Below are volume per atom and density of 8 crystals that contain manganese. None of the values is measured. They were computed in the unnamed plane-wave code with PBEsol. Mean atomic mass comes from the chemical formula, not from the calculations.

| crystal | structure | mean atomic mass (u) | volume per atom (Å³) | density (g/cm³) |
|---|---|---|---|---|
| BaMnO3 | cubic perovskite | 48.1 | 11.69 | 6.8 |
| Li2MnBr4 | Cmmm | 55.5 | 22.78 | 4.0 |
| Mn3Sb | Cu3Au type | 71.6 | 13.27 | 9.0 |
| MnBr3 | ReO3 type | 73.7 | 36.06 | 3.4 |
| MnPd | P4/mmm | 80.7 | 14.41 | 9.3 |
| EuMnSbF | P4/nmm | 86.9 | 18.52 | 7.8 |
| Mn3Ir | P6_3/mmc | 89.3 | 11.28 | 13.1 |
| MnAu | CsCl type | 126.0 | 15.63 | 13.4 |

MnAu has the highest density in the table: 13.4 g/cm³. MnBr3 has the lowest: 3.4 g/cm³. The trend is positive. A higher mean atomic mass usually comes with a higher density. The trend fails for MnBr3 and BaMnO3. By mean atomic mass, MnBr3 is ahead: 73.7 u against 48.1 u. By density, the result is lower for MnBr3: 3.4 g/cm³ against 6.8 g/cm³. MnBr3 falls below BaMnO3 in density. It does so with the heavier atoms. The explanation is volume per atom: 36.06 Å³ for MnBr3, 11.69 Å³ for BaMnO3. Density is mean atomic mass divided by that volume.